For 8 sheets that contain selenium, the in-plane Young's modulus, electron affinity and ionisation energy were calculated with r2SCAN using GPAW 26.7.0. The results are collected in the following table.

```
crystal	in-plane Young's modulus (N/m)	electron affinity (eV)	ionisation energy (eV)
SnSeS	69.16	5.29	6.5
Bi2Se3	67.01	5.02	6.2
ZrTeSe	61.59	4.89	5.1
Mo2SeS3	124.89	4.32	6.0
In2SeS	57.03	4.30	6.4
GaInSe2	63.10	4.09	6.2
Ga4TeSeS2	76.71	3.67	6.0
Ga2SeS	82.48	3.62	6.2
```

For the crystals listed, the electron affinity gives no reliable indication of the in-plane Young's modulus. Mo2SeS3 and In2SeS have nearly the same electron affinity (4.32 eV and 4.30 eV), yet their in-plane Young's moduli differ clearly, at 124.89 N/m and 57.03 N/m. The in-plane Young's modulus ranges from 57.03 N/m for In2SeS to 124.89 N/m for Mo2SeS3.